For 10 crystals of three elements, the table gives the minimum direct gaps that MS2 calculations in VASP 6.6.1 yield. We use crystal structures that PBE+D3(BJ) relaxed beforehand. The mean atomic mass in the table follows from the formula rather than from the calculations.

| crystal | mean atomic mass (u) | minimum direct gap (eV) |
|---|---|---|
| TiSnI8 (P2) | 118 | 0.9 |
| Mo2TeS3 (P3m1) | 69 | 0.9 |
| SnSeS (P6_3mc) | 77 | 1.2 |
| Mo2Se3S (P3m1) | 77 | 1.2 |
| W2Se3S (P3m1) | 106 | 1.3 |
| MoSeS (Imm2) | 69 | 1.4 |
| InSeBr (Pnma) | 91 | 1.5 |
| WSeS (R3m) | 98 | 1.9 |
| LiLaBr4 (R-3m) | 78 | 2.3 |
| InBrO (Pmmn) | 70 | 2.6 |

Knowing the mean atomic mass of a crystal in this table tells us little about its minimum direct gap. Compare SnSeS and LiLaBr4: the mean atomic mass is 77 u and 78 u, nearly equal, while the minimum direct gap is 1.2 eV and 2.3 eV. The mean minimum direct gap is 2.1 eV among the 3 crystals that contain bromine, compared with 1.3 eV among the others.